The ionisation energy, minimum direct gap and electron affinity of 8 films that contain aluminium, calculated at the HSEsol level with the unnamed plane-wave code, are listed in the table. All calculations were carried out on structures previously relaxed with PBEsol.

```json
[
  {"crystal": "YAlO3(11-20)", "crystal structure": "R-3c", "film": "10.5 Å", "ionisation energy (eV)": 7.64, "minimum direct gap (eV)": 5.7, "electron affinity (eV)": 1.98},
  {"crystal": "GaAlN2(11-20)", "crystal structure": "R3m", "film": "9.4 Å", "ionisation energy (eV)": 6.49, "minimum direct gap (eV)": 3.4, "electron affinity (eV)": 3.22},
  {"crystal": "GaAlP2(11-20)", "crystal structure": "R3m", "film": "9.6 Å", "ionisation energy (eV)": 6.03, "minimum direct gap (eV)": 2.1, "electron affinity (eV)": 4.47},
  {"crystal": "AlInCu2O4(10-10)", "crystal structure": "P-3m1", "film": "13.3 Å", "ionisation energy (eV)": 5.64, "minimum direct gap (eV)": 2.1, "electron affinity (eV)": 4.03},
  {"crystal": "Al2GaInN4(100)", "crystal structure": "I-4", "film": "9.1 Å", "ionisation energy (eV)": 5.32, "minimum direct gap (eV)": 1.2, "electron affinity (eV)": 4.18},
  {"crystal": "Al3InSb3As(11-20)", "crystal structure": "R3m", "film": "8.7 Å", "ionisation energy (eV)": 5.03, "minimum direct gap (eV)": 1.0, "electron affinity (eV)": 4.13},
  {"crystal": "Sc3AlN4(010)", "crystal structure": "C2/m", "film": "7.7 Å", "ionisation energy (eV)": 3.96, "minimum direct gap (eV)": 1.6, "electron affinity (eV)": 2.36},
  {"crystal": "Y3AlN4(11-20)", "crystal structure": "R-3m", "film": "8.3 Å", "ionisation energy (eV)": 3.38, "minimum direct gap (eV)": 1.4, "electron affinity (eV)": 1.99}
]
```

A broad positive correlation between ionisation energy and minimum direct gap is observed, with a higher ionisation energy mostly going together with a larger minimum direct gap. An exception is provided by Al2GaInN4(100) and Sc3AlN4(010): Al2GaInN4(100) has the higher ionisation energy (5.32 eV against 3.96 eV), yet its minimum direct gap is smaller (1.2 eV against 1.6 eV). Al3InSb3As(11-20) and Y3AlN4(11-20) do not follow the tendency either. With 5.03 eV against 3.38 eV, the ionisation energy of Al3InSb3As(11-20) is higher, but its minimum direct gap is smaller (1.0 eV against 1.4 eV). A mean minimum direct gap of 1.4 eV is found for the 3 crystals that contain indium, and of 2.8 eV for the others.